Point defects in crystals that contain sulfur: maximum gap near the Fermi level and maximum atomic spin moment

I computed maximum gap near the Fermi level and maximum atomic spin moment for 7 point defects in crystals that contain sulfur with r2SCAN, using the unnamed plane-wave code. The results are in the table. Structural relaxation was done separately, with r2SCAN+rVV10.

```
crystal,crystal structure,defect,max. gap near the Fermi level (eV),max. spin moment of an atom (μB)
SiS2,Ibam,"Bi-doped, cell of 48 atoms",2.44,0.273
PdGeS3,C2/m,"Bi-doped, cell of 30 atoms",0.47,0.256
HfS2,CdI2 type,"Au-doped, cell of 27 atoms",0.40,0.228
Ge3SnSe3S,Pm,"Ga-doped, cell of 32 atoms",0.38,0.187
SnS2,CdI2 type,"Ru-doped, cell of 27 atoms",1.01,1.206
ZrS2,CdI2 type,"Mo-doped, cell of 27 atoms",0.56,1.482
Sb2S3,Pnma,"Pd-doped, cell of 40 atoms",0.66,0.342
```

Of all entries, Bi-doped SiS2 has the largest maximum gap near the Fermi level (2.44 eV) and Ga-doped Ge3SnSe3S the smallest (0.38 eV). A larger maximum atomic spin moment tends to go with a larger maximum gap near the Fermi level, though not in every case. One exception: Mo-doped ZrS2 has a larger maximum atomic spin moment than Bi-doped SiS2, 1.482 μB against 0.273 μB, but its maximum gap near the Fermi level is smaller, 0.56 eV against 2.44 eV.